The following table holds the volume per atom, lattice parameter b, density and lattice parameter c of 6 crystals of space group Pmm2. All values come from calculations with r2SCAN+rVV10+SOC in the unnamed code.

```
crystal  volume per atom (Å³)  b (Å)  density (g/cm³)  c (Å)
AgAu3                    17.0  4.797           17.041  4.988
Au3Pd                    16.5  4.727           17.581  4.863
CuAu3                    15.9  4.599           17.127  4.774
InAu3                    18.2  4.503           16.105  4.736
NiIrSi2                  12.4  3.465           10.297  4.925
NiPdSi2                  12.7  3.268            7.234  4.884
```

The density and the lattice parameter b tend to move together: where the density is higher, the lattice parameter b is usually larger too. Au3Pd departs from this tendency. Its density is higher than that of AgAu3 (17.581 g/cm³ against 17.041 g/cm³), but its lattice parameter b is smaller (4.727 Å against 4.797 Å). The lattice parameter b spans from 3.268 Å for NiPdSi2 to 4.797 Å for AgAu3.